## Table of minimum direct gaps, crystals with the wurtzite structure

The table lists 16 crystals with the wurtzite structure with their minimum direct gaps, calculated with WC in Elk 10.4.9. The crystal structures had been relaxed beforehand with PBE. Values of mean atomic mass follow directly from the chemical formula.

```
crystal  mean atomic mass (u)  minimum direct gap (eV)
BeS                      20.5                     4.96
AlN                      20.5                     3.95
SiC                      20.0                     3.85
LiCl                     21.2                     5.79
GaN                      41.9                     1.64
GaP                      50.3                     1.17
SnC                      65.4                     0.74
SiGe                     50.4                     0.31
BeSe                     44.0                     3.87
AlAs                     51.0                     1.62
BN                       12.4                     8.17
GeC                      42.3                     2.68
BeTe                     68.3                     2.69
AlSb                     74.4                     0.88
BP                       20.9                     2.72
AlP                      29.0                     2.27
```

Crystals with a larger minimum direct gap mostly have a lower mean atomic mass. Against the tendency, the mean atomic mass of LiCl is higher than that of SiC (21.2 u against 20.0 u), although LiCl has the larger minimum direct gap (5.79 eV against 3.85 eV).